Computed maximum atomic spin moment and density for a set of crystals of three elements

The table below lists the maximum atomic spin moment and density of 13 crystals of three elements, all calculated with PBEsol in VASP.

```
crystal   structure  max. spin moment of an atom (μB)  density (g/cm³)
CeAg2P2      P4/nmm                              0.83              7.3
MnCdTe2       I-42d                              4.23              5.5
Nb2MnCo3   P6_3/mmc                              1.00              9.4
Ti4FeS8       F-43m                              2.71              3.6
LiRu3Si2     P6/mmm                              0.33              6.6
Mn2Ni5Pd       Pmmm                              3.21              9.3
NdTaO4         P2/c                              2.81              8.3
GdCo2Ge2     I4/mmm                              6.79              9.0
VOF          P2_1/c                              1.91              4.8
DyNbO4     I4_1/amd                              4.84              6.1
MnSiN2         P3m1                              1.91              4.9
MnFeNi6        Pmm2                              2.95              9.0
Ti2FeCo     Heusler                              0.71              7.0
```

If you compare the density with the maximum atomic spin moment crystal by crystal, no clear trend appears.